**Table of minimum optical phonon frequency and elastic constant C12 for crystals of space group P3m1**

The following table contains calculated values: the minimum optical phonon frequency and elastic constant C12 of 10 crystals of space group P3m1, obtained with PET-MAD-S 1.6+D3(BJ) in UPET.

| crystal | min. optical phonon at Γ (cm⁻¹) | C12 (GPa) |
|---|---|---|
| In8Te2Se3S3 | 11 | 22 |
| HfSn4Se2S8 | 14 | 39 |
| Sb2Te2S | 14 | 23 |
| ZrSn3Se4S4 | 17 | 36 |
| Zr3TiSe4S4 | 18 | 22 |
| Zr4SeS7 | 20 | 26 |
| In4SeS3 | 21 | 29 |
| HfSiC2 | 46 | 92 |
| MgZnSe2 | 55 | 41 |
| Zn2NCl | 79 | 68 |

In general, a higher minimum optical phonon frequency goes together with a higher elastic constant C12. Compare Zr4SeS7 with HfSn4Se2S8. The minimum optical phonon frequency is higher for Zr4SeS7 (20 cm⁻¹, against 14 cm⁻¹), while the elastic constant C12 of Zr4SeS7 is lower (26 GPa, against 39 GPa). For the 7 crystals that contain sulfur, the minimum optical phonon frequency averages 16 cm⁻¹, against 60 cm⁻¹ for the other crystals. Of the crystals listed, Zn2NCl has the highest minimum optical phonon frequency, 79 cm⁻¹, and In8Te2Se3S3 the lowest, 11 cm⁻¹.

Some of these crystals exist only on paper, and calculations of this kind do not show whether all of them can be made.